# Crystals of two elements: volumes per atom

This table gives the volumes per atom of 12 crystals of two elements. The values come from PBE calculations run in VASP 6.6.1. The column with the mean atomic mass comes from the formula alone.

```json
[
  {"crystal": "GaH3 (Cu3Au type)", "volume per atom (Å³)": 6.89, "mean atomic mass (u)": 18},
  {"crystal": "Be5Ir (P-62m)", "volume per atom (Å³)": 9.02, "mean atomic mass (u)": 40},
  {"crystal": "Ga2H3 (Fm-3m)", "volume per atom (Å³)": 11.19, "mean atomic mass (u)": 28},
  {"crystal": "CdF (R-3m)", "volume per atom (Å³)": 16.36, "mean atomic mass (u)": 66},
  {"crystal": "Be2Te (antifluorite)", "volume per atom (Å³)": 18.71, "mean atomic mass (u)": 49},
  {"crystal": "GaP (I-4m2)", "volume per atom (Å³)": 20.85, "mean atomic mass (u)": 50},
  {"crystal": "Ag2Sb (P6/mmm)", "volume per atom (Å³)": 21.48, "mean atomic mass (u)": 112},
  {"crystal": "YV (CsCl type)", "volume per atom (Å³)": 21.56, "mean atomic mass (u)": 70},
  {"crystal": "NiGe2 (Pn-3m)", "volume per atom (Å³)": 21.95, "mean atomic mass (u)": 68},
  {"crystal": "Sn5H (P-3m1)", "volume per atom (Å³)": 33.86, "mean atomic mass (u)": 99},
  {"crystal": "Sc5Mo (P4/mmm)", "volume per atom (Å³)": 36.66, "mean atomic mass (u)": 53},
  {"crystal": "Cs4Sb (Im-3m)", "volume per atom (Å³)": 78.08, "mean atomic mass (u)": 131}
]
```

A larger volume per atom tends to go with a higher mean atomic mass. The rule does not hold for every pair. Sc5Mo and Ag2Sb go against this tendency. Sc5Mo has the larger volume per atom of the two (36.66 Å³ against 21.48 Å³). Yet its mean atomic mass is lower (53 u against 112 u). Among these crystals, the volume per atom is largest for Cs4Sb (78.08 Å³). It is smallest for GaH3 (6.89 Å³).